**Maximum atomic spin moments for a set of crystals of space group C2/m**

We calculated the maximum atomic spin moments of 9 crystals of space group C2/m with PBEsol in CP2K, and the table summarizes the results. Before these calculations, the structures were relaxed with a different method, r2SCAN. Keep in mind that the mean atomic mass is taken from the formula and is not an outcome of the calculations.

```
crystal    mean atomic mass (u)  max. spin moment of an atom (μB)
Ca4RhIrO8                  41.7                               0.0
Ca2PtRhO6                  47.4                               0.5
Na2IrO3                    47.7                               0.6
NaNiO2                     28.4                               0.7
NbV3Se8                    73.1                               1.9
Zr2HfCrN4                  58.6                               2.5
Na2MnO3                    24.8                               2.9
MnRu5Sn6                  106.0                               3.7
NaMnO2                     27.5                               3.8
```

Looking at the maximum atomic spin moment column, the largest value is 3.8 μB for NaMnO2 and the smallest is 0.0 μB for Ca4RhIrO8. Knowing the maximum atomic spin moment of a crystal in this table tells you little about its mean atomic mass. Of the crystals in the table, 3 contain manganese. Their mean maximum atomic spin moment is 3.5 μB, while the others average 1.0 μB.